Calculated mean nearest-neighbour distance, band gap, density and formation energy for crystals that contain lead

Here you will find 10 crystals that contain lead, each with its mean nearest-neighbour distance, band gap, density and formation energy as calculated in VASP 6.6.1 at the PBE+D3(BJ) level.

| crystal | structure | mean nearest-neighbour distance (Å) | band gap (eV) | density (g/cm³) | formation energy (eV/atom) |
|---|---|---|---|---|---|
| CdPbS2 | P-6m2 | 2.5952 | 0.00 | 5.10 | −0.36 |
| GeSn2Pb3P6 | P31m | 2.4812 | 0.44 | 5.34 | 0.12 |
| CsPbI2Cl | P4/mmm | 3.2372 | 1.39 | 4.63 | −1.38 |
| CsPbBr2Cl | P4/mmm | 3.1403 | 1.53 | 4.47 | −1.54 |
| Ga2CdPbO6 | P-3m1 | 2.0285 | 0.00 | 7.27 | −1.33 |
| Mg4Pb2I11Br | Pm | 2.9905 | 2.43 | 5.17 | −1.23 |
| Sn3PbO4 | I4mm | 2.2492 | 0.24 | 7.17 | −1.32 |
| GePbAsP | R3m | 2.4425 | 0.30 | 5.57 | 0.13 |
| CdPbO2 | P4mm | 2.2679 | 1.47 | 8.23 | −0.94 |
| SnPb3I8 | P-3m1 | 3.2121 | 2.00 | 5.87 | −0.91 |

Looking at the density, CsPbBr2Cl is at the low end of the table with 4.47 g/cm³ and CdPbO2 at the high end with 8.23 g/cm³. As a rule, the density goes down as the mean nearest-neighbour distance goes up, though not in every case. SnPb3I8 and CdPbS2 go against this: SnPb3I8 has a mean nearest-neighbour distance of 3.2121 Å and CdPbS2 one of 2.5952 Å, but the density is 5.87 g/cm³ for SnPb3I8 and 5.10 g/cm³ for CdPbS2, so that of SnPb3I8 is higher. For the 3 crystals that contain oxygen, the mean density is 7.56 g/cm³, while the other crystals average 5.16 g/cm³.